Crystals of two elements: density of states near the Fermi level, density and mean nearest-neighbour distance

This memo covers 8 crystals of two elements. For each, density of states near the Fermi level, density and mean nearest-neighbour distance were calculated with PBEsol, using the unnamed code.

```
crystal               DOS within 0.2 eV of the Fermi level (states/eV per atom)  density (g/cm³)  mean nearest-neighbour distance (Å)
TiNb (Cmmm)                                                                 1.7              6.9                                 2.80
OsB2 (Pmmn)                                                                 0.2             13.0                                 1.93
Ge2C3 (R-3m)                                                                0.2              5.9                                 1.80
Nb2C (R-3m)                                                                 0.7              7.9                                 2.17
Mn2Ir7 (P-31m)                                                              1.0             20.0                                 2.61
TiSe2 (P4_2/nmc)                                                            0.5              5.5                                 2.55
AgPt2 (I4/mmm)                                                              1.2             17.8                                 2.75
In2Ir (antifluorite)                                                        0.5             11.1                                 2.74
```

TiNb has the largest mean nearest-neighbour distance in the table, at 2.80 Å. Ge2C3 has the smallest, at 1.80 Å. Crystals with a higher density of states near the Fermi level mostly have a larger mean nearest-neighbour distance as well. Nb2C and In2Ir go against this. Nb2C has the higher density of states near the Fermi level (0.7 states/eV per atom against 0.5 states/eV per atom), yet its mean nearest-neighbour distance is smaller: 2.17 Å against 2.74 Å.